# Table of net spin moment per atom and density of states near the Fermi level for films with (001) faces

All values in the table below are results of calculations with PBE in VASP. They give the net spin moment per atom and density of states near the Fermi level of 13 films with (001) faces.

\begin{tabular}{lrrrr}
\hline
crystal & crystal structure & film & net moment per atom (μB) & DOS within 0.2 eV of the Fermi level (states/eV per atom) \\
\hline
ZnNiO2(001) & – & 8 Å, Zn at the surface & 0.48 & 0.14 \\
Mn2AlSb(001) & P2\_1 & 9.9 Å & 1.36 & 0.66 \\
Mn3CoB4(001) & – & 8 Å, Co at the surface & 0.72 & 0.63 \\
FeCo2Se4(001) & C2/m & 16.1 Å & 0.22 & 0.78 \\
Fe(001) & Fd-3m & 4.4 Å & 2.75 & 1.20 \\
MnP(001) & Pnma & 11.7 Å & 0.85 & 0.57 \\
Co3Cu2(001) & Immm & 6.3 Å & 1.02 & 0.94 \\
MnSn2Te6(001) & – & 8 Å, Sn at the surface & 0.32 & 0.52 \\
MnGe(001) & P2\_13 & 7.1 Å & 1.22 & 0.71 \\
CrCoSi2(001) & P2\_1 & 4.6 Å & 0.75 & 0.70 \\
MnO2(001) & rutile & 4.3 Å & 1.00 & 0.75 \\
Ni2Pt3(001) & – & 10 Å, Ni at the surface & 0.56 & 1.50 \\
Ni(001) & fcc & 14.1 Å & 0.64 & 1.73 \\
\hline
\end{tabular}

Of all crystals listed, Ni(001) has the highest density of states near the Fermi level (1.73 states/eV per atom) and ZnNiO2(001) the lowest (0.14 states/eV per atom). The net spin moment per atom gives no reliable indication of the density of states near the Fermi level in this set. Of the crystals listed, 3 contain nickel. Their mean density of states near the Fermi level is 1.12 states/eV per atom, while that of the others is 0.75 states/eV per atom.